Cobalt-doped crystals, calculated gap between filled and empty levels, change in volume per atom and distance to the site's neighbours

The following table contains calculated values of the gap between filled and empty levels, change in volume per atom and distance to the site's neighbours for 11 cobalt-doped crystals. The calculations were carried out in the unnamed plane-wave code with r2SCAN+rVV10.

| crystal | crystal structure | defect | gap between filled and empty levels (eV) | change in volume (%) | mean distance to neighbours (Å) |
|---|---|---|---|---|---|
| Zr3Ni3Sb4 | I-43d | Co-doped, cell of 40 atoms | 0.000 | 0.04 | 2.6229 |
| ScNiSb | half-Heusler | Co-doped, cell of 48 atoms | 0.000 | -0.01 | 2.5983 |
| HfS2 | CdI2 type | Co-doped, cell of 27 atoms | 0.000 | -3.95 | 2.3565 |
| CuHClF | R3m | Co-doped, −1% biaxial strain in the (0001) plane, cell of 32 atoms | 0.286 | -1.57 | 2.2625 |
| GaP | zinc blende | Co-doped, cell of 54 atoms | 0.000 | -0.62 | 2.2566 |
| Si2Ge | P-3m1 | Co-doped, −1.2% biaxial strain in the (0001) plane, cell of 54 atoms | 0.000 | -0.10 | 2.2198 |
| LiO | P6_3/mmc | Co-doped, cell of 72 atoms | 0.794 | 0.26 | 2.0771 |
| ZnAl2O4 | spinel | Co-doped, cell of 28 atoms | 2.445 | 0.13 | 1.9480 |
| BN | P6_3/mmc | Co-doped, cell of 48 atoms | 0.000 | 2.19 | 1.8251 |
| GeO2 | P4_12_12 | Co-doped, cell of 24 atoms | 1.468 | 0.95 | 1.7794 |
| C | diamond | Co-doped, cell of 54 atoms | 0.000 | 2.59 | 1.7380 |

The smallest change in volume per atom is obtained for Co-doped HfS2, with -3.95 %, and the largest for Co-doped C, with 2.59 %. A larger change in volume per atom tends to go with a smaller distance to the site's neighbours in this table. An exception is found in Co-doped Zr3Ni3Sb4 and Co-doped CuHClF: Co-doped Zr3Ni3Sb4 has the larger change in volume per atom of the two (0.04 % against -1.57 %), yet its distance to the site's neighbours is larger than that of Co-doped CuHClF (2.6229 Å against 2.2625 Å).